# Formation energy and Fermi velocity for a set of crystals that contain molybdenum

Table contents: formation energy and Fermi velocity of 6 crystals that contain molybdenum, from r2SCAN calculations performed with VASP.

```
crystal  structure  formation energy (eV/atom)  mean Fermi velocity (×10⁵ m/s)
TaMo          Cmmm                      −0.100                            6.78
W3Mo          Cmmm                       0.006                            7.85
VMoC          P3m1                      −0.391                            4.84
W3Mo          R-3m                      −0.004                            8.26
TiMoC          R3m                      −0.480                            2.63
MoP      NiAs type                      −0.638                            6.13
```

The highest formation energy is found for W3Mo (Cmmm), the lowest formation energy for MoP. Crystals with a higher formation energy tend to have a higher Fermi velocity. W3Mo (Cmmm) deviates from this trend: its formation energy (0.006 eV/atom) exceeds that of W3Mo (R-3m) (−0.004 eV/atom), yet its Fermi velocity (7.85 ×10⁵ m/s) is lower than that of W3Mo (R-3m) (8.26 ×10⁵ m/s).